**Volume per atom and density for crystals of space group P-6m2**

The table lists 15 crystals of space group P-6m2 with their volume per atom and density, calculated with GFN1-xTB in tblite. Mean atomic masses are taken from the formulas, not from the calculations.

```
crystal,mean atomic mass (u),volume per atom (Å³),density (g/cm³)
BN,12.4,9.248,2.2
PbC11,28.3,12.100,3.9
GaB3P2N2,24.0,13.538,2.9
GeC3,27.2,13.959,3.2
BP,20.9,15.901,2.2
NbWMo2S8,60.4,17.160,5.8
Ti9Nb,52.4,17.172,5.1
BAs,42.9,17.345,4.1
TaWMo2Se8,99.0,19.345,8.5
NbMo3Se8,84.4,19.379,7.2
ZrW3Se8,106.2,20.065,8.8
Si5Sn,43.2,23.400,3.1
Ge3Sn,84.1,26.353,5.3
Ge2Sn,88.0,26.934,5.4
SiSn3,96.1,30.403,5.2
```

As a rule, the density rises with the mean atomic mass in this table. SiSn3 and NbWMo2S8 run against this. SiSn3 has the higher mean atomic mass (96.1 u against 60.4 u), but its density, 5.2 g/cm³, is lower than the 5.8 g/cm³ of NbWMo2S8. Although the atoms of SiSn3 are heavier on average than those of NbWMo2S8, its density is lower. The volume per atom is 30.403 Å³ for SiSn3 and 17.160 Å³ for NbWMo2S8, and since density is mean atomic mass over volume per atom, the larger volume explains the result. The 3 crystals that contain selenium have a mean density of 8.2 g/cm³, the others one of 4.0 g/cm³.